### A table of crystals of the Cu3Au type that contain ruthenium with their formation energy and shear modulus

For 9 crystals of the Cu3Au type that contain ruthenium, the table gives the formation energy and shear modulus. These are calculated values, obtained with PBEsol in VASP 6.6.1.

```
crystal  formation energy (eV/atom)  shear modulus (GPa)
IrRu3                         0.022               239.00
Rh3Ru                         0.035               189.87
RhRu3                         0.078               220.14
FeRu3                         0.135               181.47
Ni3Ru                         0.153               109.21
NiRu3                         0.192               166.47
PdRu3                         0.230               178.08
Cu3Ru                         0.304                54.45
CuRu3                         0.392               115.40
```

As a rule of thumb, a higher shear modulus goes with a lower formation energy in this table, with some exceptions. PdRu3 and Ni3Ru go against this. Although PdRu3 has the higher shear modulus of the two (178.08 GPa and 109.21 GPa), its formation energy of 0.230 eV/atom is higher than the 0.153 eV/atom of Ni3Ru. The formation energy ranges from 0.022 eV/atom for IrRu3 up to 0.392 eV/atom for CuRu3.